Using MACE-MPA-0+D3(BJ) in MACE, I worked out the volume per atom and formation energy for 6 crystals that contain rhenium, and these calculated values make up the table below.

| crystal | volume per atom (Å³) | formation energy (eV/atom) |
|---|---|---|
| La3ReO8 (Cmcm) | 14.1 | -3.077 |
| MnReS4 (P-1) | 17.5 | -0.617 |
| NbReWS6 (Cm) | 18.2 | -0.899 |
| Re3S4Cl (P-1) | 20.0 | -0.685 |
| Li2ReCl6 (R-3) | 22.1 | -1.366 |
| CsReO4 (I4_1/amd) | 22.5 | -2.060 |

I could not find a clear connection between the volume per atom and the formation energy in these results. Of the crystals in the table, CsReO4 has the largest volume per atom (22.5 Å³) and La3ReO8 has the smallest volume per atom (14.1 Å³).